# Overview of density, elastic constant C44, lattice parameter a and elastic constant C11 in crystals of space group I-4m2 that contain selenium

Below are the density, elastic constant C44, lattice parameter a and elastic constant C11 of 8 crystals of space group I-4m2 that contain selenium. All values come from PBEsol calculations run in VASP 6.6.1.

| crystal | density (g/cm³) | C44 (GPa) | a (Å) | C11 (GPa) |
|---|---|---|---|---|
| Mg4CdSe3S2 | 3.4 | 24.0 | 4.1540 | 80.2 |
| Be2Cd3Se4S | 5.2 | 25.9 | 3.9173 | 95.5 |
| Zn2CdSe3 | 5.5 | 30.8 | 4.0795 | 96.3 |
| Zn3Te2Se | 5.6 | 33.5 | 4.2022 | 95.7 |
| In2AgAsSe2 | 5.7 | 22.6 | 4.2638 | 84.5 |
| ZnCd2Te2Se | 5.7 | 23.5 | 4.3917 | 75.3 |
| Cd3Te2Se | 5.8 | 20.1 | 4.5071 | 69.7 |
| Hg3Te2Se | 7.9 | 19.8 | 4.5449 | 69.4 |

The largest and smallest values of elastic constant C44 are found for Zn3Te2Se (33.5 GPa) and Hg3Te2Se (19.8 GPa) respectively. Ranked by elastic constant C11, the crystals largely follow the same ranking in elastic constant C44, but the match is not exact. One exception is Zn2CdSe3 compared with Zn3Te2Se. Its elastic constant C11 of 96.3 GPa exceeds the 95.7 GPa of Zn3Te2Se, while its elastic constant C44 of 30.8 GPa is lower than the 33.5 GPa of Zn3Te2Se.